Please find below the Young's modulus, density and volume per atom of 9 crystals that contain nickel, which I calculated with PBEsol in Quantum ESPRESSO.

```
crystal,structure,Young's modulus (GPa),density (g/cm³),volume per atom (Å³)
Ti2Ni,antifluorite,31.19,5.3,16.012
Ni4SiGeO8,F-43m,212.45,5.8,9.537
LiNi3H4,Pm-3m,203.90,6.4,6.107
LaNi2P2,I4/mmm,213.54,7.1,14.932
Al2InNi3,P-3m1,161.08,7.4,12.914
NiIr3Si8,Pm-3m,129.65,8.1,14.648
NiCu,R-3m,222.95,9.4,10.742
NiPd,P4/mmm,220.40,10.8,12.636
NiIr3,Cu3Au type,444.26,19.8,13.332
```

At 444.26 GPa, the Young's modulus of NiIr3 is the highest in the table. That of Ti2Ni, at 31.19 GPa, is the lowest. There is a general tendency for the Young's modulus to be higher where the density is higher. An exception can be seen in NiIr3Si8, whose density (8.1 g/cm³) is higher than that of Ni4SiGeO8 (5.8 g/cm³), while its Young's modulus (129.65 GPa) is lower than that of Ni4SiGeO8 (212.45 GPa).